Table of density of states near the Fermi level, maximum atomic spin moment, mean nearest-neighbour distance and density for crystals that contain bromine

Below are the density of states near the Fermi level, maximum atomic spin moment, mean nearest-neighbour distance and density of 9 crystals that contain bromine. Every value was computed with PBE using GPAW 26.7.0.

| crystal | structure | DOS within 0.2 eV of the Fermi level (states/eV per atom) | max. spin moment of an atom (μB) | mean nearest-neighbour distance (Å) | density (g/cm³) |
|---|---|---|---|---|---|
| Rb4CuPBr3 | P-6m2 | 0.23 | 0.025 | 3.1406 | 2.95 |
| K2MoBr3Cl3 | R3m | 0.63 | 1.631 | 2.7190 | 3.14 |
| K2OsBrCl5 | I4mm | 0.62 | 1.348 | 2.6303 | 3.41 |
| Mn2PBr | R3m | 0.72 | 4.127 | 2.4323 | 3.58 |
| K2OsBrF5 | I4mm | 0.59 | 1.472 | 2.2244 | 3.89 |
| CrBrCl | P4/nmm | 1.40 | 3.561 | 2.8028 | 4.04 |
| K2OsI5Br | I4mm | 0.57 | 1.284 | 2.9393 | 4.57 |
| ZnFePBr | Cm | 0.61 | 2.625 | 2.4502 | 5.12 |
| MnTl2CoBr6 | P-3m1 | 0.71 | 4.220 | 2.7828 | 5.43 |

The maximum atomic spin moment is largest for MnTl2CoBr6 and smallest for Rb4CuPBr3, at 4.220 μB and 0.025 μB respectively. The density of states near the Fermi level and the maximum atomic spin moment go roughly together in this table, in that a higher density of states near the Fermi level usually comes with a larger maximum atomic spin moment.

One exception is CrBrCl against MnTl2CoBr6: CrBrCl has the higher density of states near the Fermi level (1.40 states/eV per atom against 0.71 states/eV per atom), yet its maximum atomic spin moment is smaller, at 3.561 μB compared with 4.220 μB. Taking only the 4 crystals that contain potassium, the mean maximum atomic spin moment is 1.434 μB. For the others it is 2.912 μB. Volumes calculated with PBE tend to be a little larger than measured ones, which makes the densities slightly too low.